### Data for crystals of space group Imm2 that contain oxygen: density of states near the Fermi level, volume per atom and formation energy

The table below lists the density of states near the Fermi level, volume per atom and formation energy of 7 crystals of space group Imm2 that contain oxygen, as I calculated them with PBE in CP2K 2026.2. Unlike the other columns, the mean atomic mass comes from the formula, not from the calculations. Whether all of these crystals can actually be made is not settled by calculations like these, and some exist only on paper.

```
crystal    DOS within 0.2 eV of the Fermi level (states/eV per atom)  mean atomic mass (u)  volume per atom (Å³)  formation energy (eV/atom)
KScCuO3                                                        0.177                  32.6                  12.9                      −1.753
KYCuO3                                                         0.167                  39.9                  13.9                      −1.871
Zn6SiGeO2                                                      0.218                  52.5                  15.6                      −0.217
CaRu2PbO6                                                      0.609                  54.5                  12.4                      −1.365
SrRu2PbO6                                                      0.469                  59.3                  12.7                      −1.369
BaRu2PbO6                                                      0.390                  64.3                  13.2                      −1.337
Cd6SiGeO2                                                      0.198                  80.7                  20.0                      −0.139
```

No crystal here has a formation energy above that of Cd6SiGeO2 (−0.139 eV/atom) or below that of KYCuO3 (−1.871 eV/atom). Crystals with a higher mean atomic mass mostly have a higher formation energy as well. I note SrRu2PbO6 and Zn6SiGeO2 as one departure from the rule. The mean atomic mass of SrRu2PbO6 (59.3 u) is higher than that of Zn6SiGeO2 (52.5 u), and still its formation energy, −1.369 eV/atom, is lower than −0.217 eV/atom. In the series CaRu2PbO6 −1.365 eV/atom, SrRu2PbO6 −1.369 eV/atom, BaRu2PbO6 −1.337 eV/atom, only one element changes, but the formation energy neither rises nor falls all the way.